### Calculated outward shift of the neighbours and defect formation energy for point defects in crystals that contain silicon

For each of 18 point defects in crystals that contain silicon, the following table gives the outward shift of the neighbours and defect formation energy as calculated with PBE in GPAW 26.7.0.

```
crystal	crystal structure	defect	mean outward shift of neighbours (Å)	defect formation energy (eV)
Si2Ge3Sn	P3m1	Si-on-Sn antisite (site 1 of 2), cell of 36 atoms	-0.18	-0.29
Si11Sn	Cm	Si vacancy (site 11 of 11), cell of 35 atoms	-0.52	1.24
Si3Ge3C2	P3m1	Si-on-Ge antisite (next to 1 Ge and 3 Si), cell of 32 atoms	-0.04	-0.27
Si3Ge	P2/m	Si vacancy (next to 4 Si), cell of 31 atoms	-0.17	3.48
TaSiC2	R3m	Si-on-Ta antisite, cell of 28 atoms	-0.15	0.24
SiGe	Imm2	Si vacancy (next to 2 Ge and 2 Si), −1% biaxial strain in the (001) plane, cell of 31 atoms	0.20	1.99
MoSiC2	P6_3mc	C-on-Si antisite, cell of 32 atoms	-0.23	3.44
Si4Ge3C	P-43m	Si-on-Ge antisite, cell of 32 atoms	-0.04	-0.14
Ca2Si3C	R32	C vacancy, cell of 23 atoms	0.25	-0.90
Si3Ge2C	Imm2	C vacancy, cell of 29 atoms	-0.10	0.66
SiGe3	R-3m	Ge-on-Si antisite, +1% biaxial strain in the (0001) plane, cell of 32 atoms	0.04	0.05
Si5Ge3	C2/c	Si vacancy (site 2 of 3), cell of 31 atoms	-0.17	3.00
ZrCuSiAs	P4/nmm	As vacancy, cell of 31 atoms	-0.05	2.11
Si3Sn	R3	Si-on-Sn antisite (site 3 of 3), cell of 24 atoms	-0.17	0.45
Si3Ge3N8	P-6	N vacancy (next to 2 Ge and 1 Si), cell of 27 atoms	0.13	2.68
Si5SnC6	P3m1	Si-on-C antisite (site 5 of 6), cell of 36 atoms	0.24	2.29
NbSi2C3	P3m1	Si-on-Nb antisite, cell of 24 atoms	-0.15	-0.32
SiGe2	P3m1	Si vacancy (site 1 of 2), cell of 23 atoms	-0.13	2.23
```

Comparing the defect formation energy with the outward shift of the neighbours across the table reveals no systematic trend. The smallest outward shift of the neighbours is found for the Si vacancy in Si11Sn (-0.52 Å), the largest outward shift of the neighbours for the C vacancy in Ca2Si3C (0.25 Å).